## Calculated volume per atom and minimum direct gap of crystals that contain silicon

All entries in the table below, the volume per atom and minimum direct gap of 16 crystals that contain silicon, are results of calculations with r2SCAN+D4 performed in the unnamed plane-wave code.

| crystal | volume per atom (Å³) | minimum direct gap (eV) |
|---|---|---|
| SiO2 (P4_2/mnm) | 7.739 | 6.641 |
| SiO2 (P4_12_12) | 13.694 | 6.435 |
| SiO2 (C222_1) | 14.441 | 6.389 |
| MgSiO3 (Cmcm) | 8.062 | 6.123 |
| Ca2SiO4 (I4/mmm) | 10.499 | 5.721 |
| SiO2 (Pa-3) | 7.266 | 5.476 |
| Si3N4 (P6_3/m) | 10.334 | 5.226 |
| SiC (zinc blende) | 10.265 | 5.056 |
| SrSiO3 (cubic perovskite) | 9.725 | 4.579 |
| SiC (P6_3mc) | 10.263 | 3.781 |
| SiS2 (C222_1) | 23.485 | 3.097 |
| MgCu2SiS4 (Pmn2_1) | 18.411 | 2.279 |
| Cu2SiS3 (Cmc2_1) | 17.224 | 1.784 |
| K2BaSi4 (Ima2) | 30.228 | 1.524 |
| Cs2BaSi4 (Ima2) | 35.056 | 1.495 |
| BaLi2Si4 (Ima2) | 23.176 | 1.282 |

On the whole, the minimum direct gap is smaller in crystals whose volume per atom is larger, although not in every case. The tendency breaks down for SiO2 (C222_1) and SrSiO3: SiO2 (C222_1) has the larger volume per atom of the two (14.441 Å³ against 9.725 Å³), yet its minimum direct gap (6.389 eV) is larger than that of SrSiO3 (4.579 eV). Of the crystals in the table, Cs2BaSi4 has the largest volume per atom, at 35.056 Å³, and SiO2 (Pa-3) the smallest, at 7.266 Å³.